The shear modulus and Debye temperature of crystals that contain aluminium

Here are 11 crystals that contain aluminium with their shear modulus and Debye temperature. Every value comes from a revPBE calculation run in SIESTA 5.4.2.

\begin{tabular}{lrrr}
\hline
crystal & structure & shear modulus (GPa) & elastic Debye temperature (K) \\
\hline
Al2NiCu & P4/mmm & 60.47 & 463.4 \\
Al3Sb2As & Imm2 & 32.52 & 312.9 \\
Al3P2N & P3m1 & 49.06 & 567.7 \\
AlNi & CsCl type & 69.45 & 499.2 \\
AlMoN2 & P-3m1 & 196.90 & 848.4 \\
YAlN2 & P3m1 & 44.07 & 449.7 \\
Al3As2P & P3m1 & 42.74 & 428.2 \\
AlRu & CsCl type & 105.14 & 509.9 \\
InAlN2 & P-4m2 & 71.69 & 515.6 \\
LaMgAlAu & F-43m & 17.69 & 188.4 \\
Al3SbAs2 & Imm2 & 35.93 & 345.6 \\
\hline
\end{tabular}

The Debye temperature generally follows the shear modulus. Crystals with a higher shear modulus mostly show a higher Debye temperature, even if not all of them do. AlNi and Al3P2N go against this trend. AlNi has the higher shear modulus (69.45 GPa against 49.06 GPa), yet its Debye temperature is lower, at 499.2 K against 567.7 K. Of all the crystals here, AlMoN2 has the highest Debye temperature (848.4 K) and LaMgAlAu the lowest (188.4 K).